Band gap, electron affinity, surface energy and mean nearest-neighbour distance across a set of films with (11-20) faces

For 13 films with (11-20) faces, the table gives band gap, electron affinity, surface energy and mean nearest-neighbour distance as calculated with PBE in the unnamed plane-wave code.

```
crystal,crystal structure,film,band gap (eV),electron affinity (eV),surface energy (J/m²),mean nearest-neighbour distance (Å)
KYS2(11-20),R-3m,10.1 Å,2.047,2.407,0.7,2.795
MgCd2O3(11-20),P3m1,8.7 Å,0.923,4.572,0.7,2.053
BaSrO2(11-20),R-3m,9.6 Å,1.446,1.348,0.9,2.512
MgZnO2(11-20),P3m1,9.9 Å,2.058,3.667,1.1,1.946
GaInAsN(11-20),R3m,3.8 Å,1.627,3.742,0.4,2.063
ZnSiN2(11-20),P3m1,10.7 Å,0.949,4.086,0.9,1.775
GaInSb2(11-20),P3m1,6.8 Å,0.563,4.324,0.3,2.727
AlGaBAs3(11-20),P3m1,5.8 Å,0.395,4.176,0.4,2.226
InBPN(11-20),P3m1,10.1 Å,0.308,4.289,0.6,1.778
CdTe(11-20),wurtzite,14.0 Å,1.292,4.057,0.2,2.823
MgCdTe2(11-20),R3m,11.6 Å,1.730,3.796,0.3,2.793
LaAgO2(11-20),P6_3/mmc,7.7 Å,2.453,1.852,0.6,2.103
RbLuSO(11-20),R3m,7.4 Å,2.408,1.825,0.2,2.388
```

Looking at the band gap alone, the range runs from 0.308 eV for InBPN(11-20) to 2.453 eV for LaAgO2(11-20). A tendency is clear: where the electron affinity is larger, the band gap is mostly smaller. Compare MgZnO2(11-20) with BaSrO2(11-20): MgZnO2(11-20) has the larger electron affinity, 3.667 eV against 1.348 eV, and still its band gap (2.058 eV) is larger than that of BaSrO2(11-20) (1.446 eV). Comparing MgCd2O3(11-20) with AlGaBAs3(11-20) gives a further exception: the electron affinity is larger for MgCd2O3(11-20) (4.572 eV) than for AlGaBAs3(11-20) (4.176 eV), but the band gap is larger for MgCd2O3(11-20) (0.923 eV) than for AlGaBAs3(11-20) (0.395 eV). On average, the band gap is 1.858 eV for the 5 crystals that contain oxygen and 1.114 eV for the others.